GPAW calculations with PBE give the elastic constant C12, effective hole mass, longitudinal speed of sound and elastic constant C44 of the 7 crystals that contain strontium listed here.

| crystal | structure | C12 (GPa) | hole mass (mₑ) | longitudinal speed of sound (km/s) | C44 (GPa) |
|---|---|---|---|---|---|
| SrTe | rock salt | 11 | 0.36 | 3.55 | 14.70 |
| SrMoGeO6 | P312 | 114 | 2.55 | 5.61 | 34.07 |
| SrS | rock salt | 19 | 0.55 | 5.08 | 25.96 |
| SrAgSeCl | P4/nmm | 23 | 0.66 | 3.38 | 14.87 |
| SrPbF4 | R-3m | 47 | 5.21 | 4.12 | 28.33 |
| Sr2CaO3 | P-3m1 | 52 | 0.87 | 6.16 | 60.09 |
| Sr2Ta2O7 | Fd-3m | 99 | 1.44 | 6.34 | 110.05 |

Among these crystals, SrPbF4 shows the largest effective hole mass and SrTe the smallest, with 5.21 mₑ and 0.36 mₑ. A larger effective hole mass tends to go with a higher elastic constant C12. An exception is SrPbF4: its effective hole mass is larger than that of Sr2Ta2O7 (5.21 mₑ against 1.44 mₑ), yet its elastic constant C12 is lower (47 GPa against 99 GPa).